For 13 films that contain gallium, the table gives surface energy and mean nearest-neighbour distance as calculated with MACE-MPA-0 in MACE.

```
crystal            crystal structure    film  surface energy (J/m²)  mean nearest-neighbour distance (Å)
Y2GaSn2As(010)                  Amm2   6.6 Å                   0.81                                 2.98
GaInSb2(11-20)                  P3m1   4.4 Å                   0.33                                 2.69
GaAu(001)                       Pnma   9.7 Å                   0.63                                 2.66
GaInTeSe(100)                     C2   8.4 Å                   0.08                                 2.65
AlGa4Sb5(100)                   Imm2   6.6 Å                   0.44                                 2.64
ZnGaCuIr(100)                  I-4m2   3.8 Å                   1.17                                 2.54
AlGaSbAs(11-20)                  R3m   4.1 Å                   0.46                                 2.50
Ga5As4P(11-20)                   R3m   6.0 Å                   0.60                                 2.42
GaCuSe2(110)                   I-42d  13.8 Å                   0.37                                 2.41
Ga5SbAs2P2(11-20)                R3m   6.1 Å                   0.54                                 2.41
LiGaS2(11-20)                    R3m   5.4 Å                   0.26                                 2.30
Ga2AsN(11-20)                   P3m1   7.3 Å                   0.25                                 2.05
LaGaO3(11-20)                   R-3c  11.1 Å                   0.96                                 2.05
```

Comparing the mean nearest-neighbour distance with the surface energy row by row gives no clear pattern. The mean nearest-neighbour distance hardly separates GaAu(001) (2.66 Å) from GaInTeSe(100) (2.65 Å). Their surface energy, however, does: 0.63 J/m² for GaAu(001) and 0.08 J/m² for GaInTeSe(100).